The table collects PBEsol results from Quantum ESPRESSO for the longitudinal speed of sound, Debye temperature, band gap and Young's modulus of 6 crystals that contain strontium.

| crystal | longitudinal speed of sound (km/s) | elastic Debye temperature (K) | band gap (eV) | Young's modulus (GPa) |
|---|---|---|---|---|
| BaSrCl4 (P4/mmm) | 4.0 | 215 | 5.1 | 36 |
| Sr4S3O (Pm-3m) | 5.3 | 354 | 2.0 | 93 |
| Sr2BrN (R-3m) | 4.4 | 291 | 1.9 | 75 |
| SrZn5 (P6/mmm) | 4.3 | 310 | 0.0 | 97 |
| SrCaRu4P4 (Cmmm) | 5.4 | 434 | 0.0 | 177 |
| Sr2Si (antifluorite) | 4.2 | 241 | 0.2 | 46 |

A higher Young's modulus largely goes together with a smaller band gap, though not for every pair of crystals. Compared with Sr2Si, Sr4S3O has a higher Young's modulus (93 GPa against 46 GPa) but a larger band gap (2.0 eV against 0.2 eV), contrary to the trend.